### Results for crystals that contain gallium: band gap and effective hole mass

For 9 crystals that contain gallium, the band gap and effective hole mass were calculated in GPAW at the PBEsol level and are listed in the table. Unlike the other columns, the mean atomic mass needs no calculation and follows from the formula.

```
crystal      structure  band gap (eV)  hole mass (mₑ)  mean atomic mass (u)
GaInCdSe4          I-4           1.10             0.2                 87.55
GaAlSb2             Pm           0.43             0.1                 85.06
AlGaAg2Se4         I-4           0.65             0.2                 78.54
Zn2GaAgSe4       I-42m           0.69             0.2                 78.03
ScAlGaInSe6         R3           0.77             0.8                 73.03
NaLiGa2Se4      C222_1           1.92             0.6                 60.66
Cs2NaGaCl6      P4/mmm           0.77             1.7                 57.12
NbGaO4           I-4m2           1.65             1.3                 37.77
GaAlN2              Cm           2.87             0.6                 31.18
```

The effective hole mass is largest for Cs2NaGaCl6 and smallest for GaAlSb2, with values of 1.7 mₑ and 0.1 mₑ. There is a general tendency for the mean atomic mass to be lower in crystals where the effective hole mass is larger. The tendency does not hold for Cs2NaGaCl6 and GaAlN2. With an effective hole mass of 1.7 mₑ against 0.6 mₑ, Cs2NaGaCl6 still has a mean atomic mass of 57.12 u, which is higher than the 31.18 u of GaAlN2. Among the 5 crystals that contain selenium, the effective hole mass averages 0.4 mₑ. The other crystals average 0.9 mₑ.